13 films with (001) faces that contain germanium are listed below with their mean nearest-neighbour distance and density of states near the Fermi level. All values were calculated with PBE in the unnamed plane-wave code.

```
crystal           crystal structure                     film  mean nearest-neighbour distance (Å)  DOS within 0.2 eV of the Fermi level (states/eV per atom)
Mn2SiGe(001)                   P2_1                    9.2 Å                               2.3505                                                       0.72
NiGe(001)                      Pnma                    8.8 Å                               2.3637                                                       0.51
FeGe(001)                     P2_13                    9.3 Å                               2.3899                                                       0.87
MnFeGe2(001)                   P2_1                   14.1 Å                               2.4061                                                       0.64
Pd2SiGe(001)                   P2_1                   16.1 Å                               2.4544                                                       0.35
TiSiGe(001)                    C2/c                    8.7 Å                               2.5336                                                       0.77
WGe(001)                      P2_13                   10.0 Å                               2.5417                                                       0.55
Mo3Si2Ge4(001)                    –  12 Å, Si at the surface                               2.6078                                                       0.53
Ta3SiGe5(001)                    C2                   20.3 Å                               2.6136                                                       0.48
Ta2NbSi2Ge4(001)               C222                   13.4 Å                               2.6360                                                       0.70
Ta2NbGe6(001)                  C222                   20.4 Å                               2.6399                                                       0.56
MoGe2(001)                        –  12 Å, Ge at the surface                               2.6821                                                       0.65
Mo3Ge4As2(001)                    –  12 Å, As at the surface                               2.7107                                                       0.80
```

For FeGe(001) the density of states near the Fermi level is 0.87 states/eV per atom, the highest density of states near the Fermi level listed. For Pd2SiGe(001) it is 0.35 states/eV per atom, the lowest density of states near the Fermi level listed. The mean nearest-neighbour distance and the density of states near the Fermi level show no consistent connection here. TiSiGe(001) and WGe(001) have nearly the same mean nearest-neighbour distance (2.5336 Å and 2.5417 Å) but clearly different density of states near the Fermi level (0.77 states/eV per atom and 0.55 states/eV per atom).